### Crystals that contain hafnium: band gap, effective electron mass and effective hole mass

12 crystals that contain hafnium. Columns: band gap, effective electron mass and effective hole mass. Values calculated with TPSS, run in VASP. Input structures: relaxed with r2SCAN.

```
crystal    structure  band gap (eV)  electron mass (mₑ)  hole mass (mₑ)
Hf3SnS8           P2          0.366                0.60           0.382
HfSi3S8         C2/m          0.469                0.39           0.555
HfPbBi2O6       Pmm2          1.047                0.56           1.139
HfTiO4          R-3m          1.649                1.04           0.639
HfSiO4          R-3m          1.840                0.84           0.934
Hf2GeO6        P-3m1          2.379                0.82           0.987
HfAl2PbO6        R32          2.455                0.87           1.266
HfSnO4          R-3m          2.492                0.35           1.090
HfSnPb2O6       Pmm2          2.777                0.33           0.904
Hf2NbAlO8        I-4          3.090                1.47           2.116
KYHf2O6       P4/mmm          3.218                0.51           1.554
ZrHfGe2O8         P2          3.305                0.46           1.587
```

Where the band gap is larger, the effective hole mass is mostly larger too. Exception: HfSnPb2O6 has the larger band gap (2.777 eV vs 1.047 eV for HfPbBi2O6), but its effective hole mass is smaller (0.904 mₑ vs 1.139 mₑ).